Shear modulus and static permittivity computed for crystals of space group R3

The following data cover 11 crystals of space group R3. For each crystal they give the shear modulus and static permittivity, calculated with PBE in VASP 6.6.1. Not every crystal considered here is known to be producible. Calculations of this type cannot decide that question, and some of the crystals exist only in theory.

```
crystal     shear modulus (GPa)  static relative permittivity
AlIn3O6                      72                          13.8
Mg2TiGeO6                    85                          16.4
NaLiMgC2O6                   30                           7.6
Zr3Si3N8                     56                          23.0
Na2NbSbO6                    35                          11.8
YAl2GaO6                     81                          15.9
LaGa2BiO6                    64                          42.8
Na2BiSbO6                    30                           9.5
LaLuAl2O6                   104                          20.9
CsKSnH6O6                     6                           7.6
Mg2ZrHfO6                    73                          15.7
```

Crystals with a higher static permittivity tend to have a higher shear modulus. Zr3Si3N8 runs against this tendency when compared with YAl2GaO6. Its static permittivity is higher, with 23.0 as opposed to 15.9. Its shear modulus, however, is lower, with 56 GPa as opposed to 81 GPa. LaGa2BiO6 likewise breaks the pattern relative to Mg2TiGeO6. It has the higher static permittivity of the two, 42.8 compared with 16.4. Its shear modulus is nonetheless lower, 64 GPa compared with 85 GPa. The shear modulus ranges from 6 GPa for CsKSnH6O6 to 104 GPa for LaLuAl2O6.